### Calculated mean nearest-neighbour distance and formation energy for crystals of space group Cm

Below are 10 crystals of space group Cm. For each one, the table gives mean nearest-neighbour distance and formation energy. The values come from PBE+D3(BJ) calculations in VASP. Calculations of this kind leave one question open: can all these crystals be made? Some exist only on paper.

| crystal | mean nearest-neighbour distance (Å) | formation energy (eV/atom) |
|---|---|---|
| La2C2IBr | 2.320 | -1.1758 |
| Zr2Se3S | 2.618 | -1.4221 |
| BiSb3Se6 | 2.830 | -0.3043 |
| ZrTiSn3Se10 | 2.660 | -0.6549 |
| Ti2Se3S | 2.471 | -1.1945 |
| As4SeS5 | 2.403 | -0.1895 |
| Nb3Se5S | 2.533 | -0.9069 |
| Al2GaIn3Se4S2 | 2.494 | -0.5796 |
| NbBr2Cl2 | 2.441 | -1.2550 |
| GaB3AsN3 | 1.567 | -0.1824 |

Is mean nearest-neighbour distance related to formation energy in this table? Not in any clear way. The largest mean nearest-neighbour distance in the table belongs to BiSb3Se6. The smallest belongs to GaB3AsN3.